**Calculated minimum direct gap and effective electron mass of crystals that contain oxygen**

Each row of the table is one of 9 crystals that contain oxygen, with its minimum direct gap and effective electron mass as obtained from r2SCAN calculations in VASP. The calculations start from structures that were relaxed earlier with PBEsol.

```json
[
  {"crystal": "Y2ScAlO6", "structure": "I4/m", "minimum direct gap (eV)": 3.94, "electron mass (mₑ)": 0.8},
  {"crystal": "BaMgWMoO8", "structure": "I-4", "minimum direct gap (eV)": 3.70, "electron mass (mₑ)": 1.7},
  {"crystal": "ScBiO3", "structure": "R3c", "minimum direct gap (eV)": 3.60, "electron mass (mₑ)": 0.7},
  {"crystal": "Mg2VBO6", "structure": "R3", "minimum direct gap (eV)": 3.36, "electron mass (mₑ)": 3.2},
  {"crystal": "Sr3SO2", "structure": "P-3m1", "minimum direct gap (eV)": 3.12, "electron mass (mₑ)": 0.5},
  {"crystal": "Na2Li2SeO", "structure": "R3m", "minimum direct gap (eV)": 2.32, "electron mass (mₑ)": 0.4},
  {"crystal": "HfGeO4", "structure": "P-4m2", "minimum direct gap (eV)": 1.70, "electron mass (mₑ)": 0.3},
  {"crystal": "AlInCdO4", "structure": "R3m", "minimum direct gap (eV)": 1.60, "electron mass (mₑ)": 0.3},
  {"crystal": "SrPbO2", "structure": "Pma2", "minimum direct gap (eV)": 1.55, "electron mass (mₑ)": 0.3}
]
```

The minimum direct gap mostly follows the effective electron mass, so that a larger effective electron mass tends to come with a larger minimum direct gap. Y2ScAlO6 and Mg2VBO6 are one counterexample. The effective electron mass of Mg2VBO6 (3.2 mₑ) is larger than that of Y2ScAlO6 (0.8 mₑ), but the minimum direct gap of Mg2VBO6 (3.36 eV) is smaller than that of Y2ScAlO6 (3.94 eV).